**Overview of the volume per atom and Young's modulus of crystals that contain indium**

The table below lists the volume per atom and Young's modulus of 13 crystals that contain indium, which I calculated with GFN1-xTB in tblite 0.8.0.

| crystal | structure | volume per atom (Å³) | Young's modulus (GPa) |
|---|---|---|---|
| In8As5P3 | Amm2 | 27.5 | 48 |
| In2AsP | C2 | 27.3 | 51 |
| In7As3P4 | Cm | 27.2 | 54 |
| AlGaInAs3 | Fdd2 | 23.5 | 55 |
| In4P3N | R3m | 24.4 | 64 |
| GaIn4AsP4 | R3m | 25.8 | 65 |
| AlGa2In3As3P3 | Cm | 24.1 | 66 |
| Al2Ga2InAs4P | Cm | 23.0 | 71 |
| ScIn5N6 | P31m | 14.6 | 73 |
| AlGa3InAs3P2 | Cm | 23.2 | 80 |
| Ga3InAs2P2 | Pm | 23.6 | 82 |
| Al5InP6 | P31m | 22.3 | 86 |
| Al3GaInP5 | Imm2 | 22.5 | 88 |

There is a general tendency for the Young's modulus to be lower when the volume per atom is larger. This does not hold for Ga3InAs2P2 and Al2Ga2InAs4P. Although the volume per atom of Ga3InAs2P2 is larger (23.6 Å³ compared with 23.0 Å³), its Young's modulus of 82 GPa is higher than the 71 GPa of Al2Ga2InAs4P. Another exception concerns GaIn4AsP4 and AlGaInAs3. Although the volume per atom of GaIn4AsP4 is larger (25.8 Å³ compared with 23.5 Å³), its Young's modulus (65 GPa) is higher than that of AlGaInAs3 (55 GPa). AlGaInAs3 and AlGa3InAs3P2 have nearly the same volume per atom (23.5 Å³ and 23.2 Å³), but clearly different Young's moduli (55 GPa and 80 GPa). The 9 crystals that contain arsenic have a mean volume per atom of 25.0 Å³, compared with 20.9 Å³ for the others. The smallest volume per atom in this set is that of ScIn5N6 (14.6 Å³), and the largest is that of In8As5P3 (27.5 Å³).